### Crystals that contain mercury: minimum direct gap and mean nearest-neighbour distance

Here we look at 13 crystals that contain mercury. For each one, the table gives the minimum direct gap and mean nearest-neighbour distance, calculated with PBE using VASP.

```
crystal             minimum direct gap (eV)  mean nearest-neighbour distance (Å)
HgWTeO6 (P-42_1m)                     2.431                                 1.90
MgHgF4 (Cmmm)                         2.349                                 2.07
Mg3HgSe2S2 (Cm)                       1.289                                 2.53
Cd3HgS4 (Pm)                          0.622                                 2.57
Cd4HgS5 (I-4m2)                       0.659                                 2.57
Hg3S2Cl2 (I2_13)                      1.929                                 2.59
Zn5HgTe6 (P3m1)                       0.356                                 2.70
Zn3HgTe4 (R3m)                        0.230                                 2.70
MgHgTeSe (P3m1)                       0.240                                 2.72
ZnCd2HgTe4 (P3m1)                     0.157                                 2.80
Cd6HgTe6Se (Cm)                       0.264                                 2.82
Cs2CdHgCl6 (Fm-3m)                    0.476                                 2.89
HgPbTe2 (P3m1)                        0.415                                 2.95
```

There is a tendency here: a larger mean nearest-neighbour distance usually goes along with a smaller minimum direct gap. Cs2CdHgCl6 and Zn3HgTe4 go against this. With 2.89 Å, Cs2CdHgCl6 has the larger mean nearest-neighbour distance (for Zn3HgTe4 it is 2.70 Å), but the minimum direct gap of Cs2CdHgCl6, 0.476 eV, is larger than that of Zn3HgTe4, 0.230 eV. The mean nearest-neighbour distance runs from 1.90 Å for HgWTeO6 up to 2.95 Å for HgPbTe2.